Table: maximum atomic spin moment, density of states near the Fermi level and work function of sheets that contain selenium

The table below lists the maximum atomic spin moment, density of states near the Fermi level and work function of 11 sheets that contain selenium, all calculated with PBE in Quantum ESPRESSO 7.5.

```
crystal       max. spin moment of an atom (μB)  DOS within 0.2 eV of the Fermi level (states/eV per atom)  work function (eV)
Mn2SeS2                                    3.6                                                       0.46                 5.5
Cr2SeS2                                    2.7                                                       0.67                 5.2
ZrVSe4                                     1.2                                                       0.50                 5.5
VPtSe2S2                                   1.1                                                       0.37                 5.6
HfVSe2S2                                   1.1                                                       0.47                 5.7
ZrVSe2S2                                   1.1                                                       0.51                 5.7
VSnSe2S2                                   1.0                                                       0.52                 5.7
CoSb2Se4                                   1.0                                                       0.44                 4.5
Fe2SeS2                                    0.9                                                       1.03                 5.1
V2Se3S                                     0.7                                                       0.49                 5.0
Ti2ReSn2Se10                               0.3                                                       0.51                 5.5
```

The density of states near the Fermi level ranged from 0.37 states/eV per atom for VPtSe2S2 up to 1.03 states/eV per atom for Fe2SeS2. In this table, knowing the density of states near the Fermi level of a crystal said little about its maximum atomic spin moment.